### Results for crystals of four elements: band gap and formation energy

The table lists the band gap and formation energy of 7 crystals of four elements, which we calculate with r2SCAN+D3(BJ) in GPAW. The mean atomic mass does not come from the calculations: it follows from the formula.

```
crystal            band gap (eV)  formation energy (eV/atom)  mean atomic mass (u)
NbPtSe2S2 (P-6m2)            0.0                       -0.61                  85.0
TaPt2SnS8 (P2/m)             0.0                       -0.64                  78.9
Nb2W2Te3S5 (Pm)              0.0                       -0.81                  91.4
TaGaSe2S2 (Pm)               0.4                       -0.84                  78.8
Hg4TeSO8 (P2)                1.5                       -0.87                  77.9
ZrHf2Se5S (Cm)               0.8                       -1.62                  97.2
ZrHf2Se3S3 (P3m1)            0.5                       -1.73                  86.8
```

Sorting the rows by formation energy shows that the band gap mostly drops along the way, so a higher formation energy tends to mean a smaller band gap. Hg4TeSO8 and ZrHf2Se3S3 go against this tendency: Hg4TeSO8 has the higher formation energy (-0.87 eV/atom against -1.73 eV/atom), yet its band gap is larger, 1.5 eV against 0.5 eV.